Films that contain copper: mean nearest-neighbour distance and surface energy

For 15 films that contain copper the table gives mean nearest-neighbour distance and surface energy, each value calculated at the SevenNet-l3i5 level with SevenNet 0.13.0.

| crystal | crystal structure | film | mean nearest-neighbour distance (Å) | surface energy (J/m²) |
|---|---|---|---|---|
| TiNbCu2(100) | P2/m | 14.4 Å | 2.62 | 1.903 |
| CoCu(11-20) | WC type | 7.4 Å | 2.37 | 1.889 |
| Co2NiCu(100) | I4/mmm | 3.4 Å | 2.35 | 1.855 |
| Cu4Pt(001) | Immm | 19.5 Å | 2.55 | 1.827 |
| Hf2Cu(001) | I4/mmm | 11.2 Å | 2.78 | 1.656 |
| Cu2PdPt(010) | C2/m | 8.2 Å | 2.60 | 1.594 |
| CuAgO2(010) | C2/m | 4.2 Å | 1.94 | 1.469 |
| NiCu2(001) | I4/mmm | 21.1 Å | 2.50 | 1.465 |
| Al5Ni2Cu2Pt(11-20) | P3m1 | 7.9 Å | 2.44 | 1.335 |
| Al2CuAg2(010) | Immm | 3.9 Å | 2.59 | 1.135 |
| CoCu3Sn4(10-10) | P-3m1 | 10.4 Å | 2.57 | 0.742 |
| InCuAu(001) | Cmcm | 9.1 Å | 2.74 | 0.738 |
| GaCu2Bi(11-20) | P-6m2 | 4.1 Å | 2.41 | 0.394 |
| CuAgAs2S2(100) | Pmn2_1 | 7.8 Å | 2.30 | 0.234 |
| CuAuSn8(010) | C222 | 12.2 Å | 2.79 | 0.212 |

If you run down the column, TiNbCu2(100) has the highest surface energy at 1.903 J/m², and CuAuSn8(010) has the lowest at 0.212 J/m². In this table the surface energy and the mean nearest-neighbour distance don't show any clear relation to each other. With surface energies of 1.469 J/m² and 1.465 J/m², CuAgO2(010) and NiCu2(001) are practically level, while their mean nearest-neighbour distances, 1.94 Å and 2.50 Å, differ clearly.